**Maximum shift of a host atom, defect formation energy and outward shift of the neighbours of point defects in crystals that contain tellurium**

The table below lists the maximum shift of a host atom, defect formation energy and outward shift of the neighbours of 9 point defects in crystals that contain tellurium, and every value in it was calculated with PET-OMat-S in UPET.

```
crystal      crystal structure                                                    defect  max. shift of a host atom (Å)  defect formation energy (eV)  mean outward shift of neighbours (Å)
GeSb2Te4                  R-3m                       Te-on-Sb antisite, cell of 28 atoms                           0.20                         -0.14                                 0.054
PbTe                 rock salt                              Pb vacancy, cell of 31 atoms                           0.05                          1.72                                 0.025
ZnCd5Te5S                 P3m1          S-on-Te antisite (site 2 of 5), cell of 36 atoms                           0.23                          0.02                                -0.230
MgZn2Te3                 P-4m2                Zn vacancy (site 2 of 2), cell of 23 atoms                           0.12                          2.31                                -0.099
MgCdTe2                   P3m1                              Cd vacancy, cell of 35 atoms                           0.22                          2.33                                -0.199
HfPtTe2Se2                   –                       Pt vacancy, sheet, cell of 35 atoms                           0.55                          2.02                                 0.115
MgPbTeSe                   R3m                       Te-on-Mg antisite, cell of 28 atoms                           0.55                          2.90                                 0.171
Mg2Zn4Te3S3               P3m1          S-on-Te antisite (site 2 of 3), cell of 36 atoms                           0.31                         -0.76                                -0.232
SbAsTe2S                     –  Sb-on-Te antisite (3-fold site), sheet, cell of 35 atoms                           0.51                          0.06                                -0.200
```

Two crystals can be alike in one property and quite different in another. The Cd vacancy in MgCdTe2 and the Sb-on-Te antisite in SbAsTe2S have nearly the same outward shift of the neighbours, -0.199 Å and -0.200 Å, but their maximum shift of a host atom differs clearly, at 0.22 Å and 0.51 Å. The outward shift of the neighbours and the maximum shift of a host atom do not seem to follow each other in any clear way for the crystals listed.